Density, elastic constant C44, maximum zone-centre phonon frequency without LO shift and elastic constant C13 for a set of crystals of space group P4/mmm

Each row gives one of 14 crystals of space group P4/mmm. The columns hold the density, elastic constant C44, maximum zone-centre phonon frequency without LO shift and elastic constant C13, as calculated with SevenNet-l3i5 in SevenNet 0.13.0.

| crystal | density (g/cm³) | C44 (GPa) | max. phonon at Γ, no LO shift (cm⁻¹) | C13 (GPa) |
|---|---|---|---|---|
| NbSF2 | 3.318 | 21.00 | 465.93 | 17 |
| Ca2ZrSnO6 | 4.606 | 64.13 | 818.73 | 75 |
| LaVSO2 | 5.637 | 27.21 | 433.19 | 74 |
| Ba2TiVO6 | 6.005 | 96.97 | 523.77 | 123 |
| TiAl5CoW | 6.034 | 56.26 | 383.36 | 98 |
| Al4CoCu2Rh | 6.378 | 69.16 | 334.19 | 134 |
| Al4Fe2CoRh | 6.426 | 120.24 | 404.50 | 153 |
| Cs2TaNbO6 | 7.344 | 97.85 | 597.24 | 90 |
| TaAl5CuW | 7.770 | 55.42 | 356.06 | 93 |
| Co2NiCu3 | 8.919 | 108.18 | 323.09 | 157 |
| NiMo | 9.752 | 112.84 | 256.49 | 237 |
| Fe7Pd6Pt | 10.329 | 68.38 | 325.94 | 150 |
| MnNi6Pt | 10.890 | 101.87 | 270.27 | 159 |
| ZnCd2Pt | 11.020 | 25.84 | 189.87 | 94 |

Of all entries, NiMo shows the highest elastic constant C13 (237 GPa). The lowest elastic constant C13 belongs to NbSF2 (17 GPa). Crystals with a higher elastic constant C44 mostly have a higher elastic constant C13 as well. The tendency has exceptions. Ca2ZrSnO6 and ZnCd2Pt do not fit the tendency. The elastic constant C44 is 64.13 GPa for Ca2ZrSnO6 and 25.84 GPa for ZnCd2Pt. The elastic constant C13 is 75 GPa for Ca2ZrSnO6 and 94 GPa for ZnCd2Pt, so the elastic constant C13 of Ca2ZrSnO6 is lower. One more exception comes from Cs2TaNbO6 and TiAl5CoW. Although the elastic constant C44 of Cs2TaNbO6 is higher at 97.85 GPa, compared with 56.26 GPa for TiAl5CoW, the elastic constant C13 of Cs2TaNbO6 is lower at 90 GPa, compared with 98 GPa for TiAl5CoW.